Results for films with (110) faces, density of states near the Fermi level and work function

All 6 films with (110) faces in the table were run through VASP with revPBE to obtain their density of states near the Fermi level and work function. The geometries used here come from an earlier relaxation with PBE.

```
crystal       crystal structure    film  DOS within 0.2 eV of the Fermi level (states/eV per atom)  work function (eV)
CoNiW2(110)                Pmmm   8.7 Å                                                      1.080                4.95
Fe2CoCu(110)               Pmmm   8.3 Å                                                      1.014                4.65
Al2NiCu(110)             P4/mmm  10.4 Å                                                      0.358                4.57
MnCoPd2(110)               Pmmm   8.9 Å                                                      0.978                4.52
WMo3(110)                P4/mmm   9.0 Å                                                      0.912                4.50
Ba2InBi(110)               Amm2   3.6 Å                                                      0.807                2.35
```

Range of work function: from 2.35 eV for Ba2InBi(110) up to 4.95 eV for CoNiW2(110). Crystals with a larger work function tend to have a higher density of states near the Fermi level as well, though not in every case. Not every pair follows the tendency. The work function of Al2NiCu(110) is larger than that of WMo3(110) (4.57 eV versus 4.50 eV), while its density of states near the Fermi level of 0.358 states/eV per atom is lower than the 0.912 states/eV per atom of WMo3(110).